**Effective hole mass, band gap and effective electron mass across crystals of three elements**

I ran TPSS calculations in Quantum ESPRESSO 7.5 on 9 crystals of three elements, and the table below collects their effective hole mass, band gap and effective electron mass. The geometries come from an earlier relaxation with r2SCAN. Mean atomic masses come from the chemical formulas and are not part of the computed results.

| crystal | structure | hole mass (mₑ) | band gap (eV) | electron mass (mₑ) | mean atomic mass (u) |
|---|---|---|---|---|---|
| ZnBe2F6 | C222 | 3.67 | 6.566 | 0.8 | 21.93 |
| ScAlO3 | cubic perovskite | 0.66 | 1.655 | 0.6 | 23.99 |
| RbNaH2 | P4/mmm | 0.95 | 2.430 | 0.5 | 27.62 |
| RbKH2 | P4/mmm | 1.05 | 3.312 | 0.5 | 31.65 |
| CsRbH2 | P4/mmm | 0.80 | 2.644 | 0.5 | 55.10 |
| YTaO4 | P2/c | 1.93 | 4.234 | 1.7 | 55.64 |
| KICl2 | R-3m | 1.37 | 2.281 | 1.1 | 59.22 |
| RbICl2 | R-3m | 1.38 | 2.272 | 1.1 | 70.82 |
| CsICl2 | R-3m | 1.52 | 2.407 | 1.1 | 82.68 |

Where the effective hole mass is larger, the effective electron mass is usually larger too. Compare ZnBe2F6 with KICl2: ZnBe2F6 has the larger effective hole mass (3.67 mₑ versus 1.37 mₑ), but an effective electron mass (0.8 mₑ) that is smaller than that of KICl2 (1.1 mₑ).

Likewise, RbNaH2 and ScAlO3 do not follow the pattern. The larger effective hole mass belongs to RbNaH2 (0.95 mₑ vs. 0.66 mₑ for ScAlO3), while the effective electron mass of RbNaH2, 0.5 mₑ, is smaller than that of ScAlO3, 0.6 mₑ. The 3 crystals that contain hydrogen have a mean effective hole mass of 0.93 mₑ. The others average 1.75 mₑ.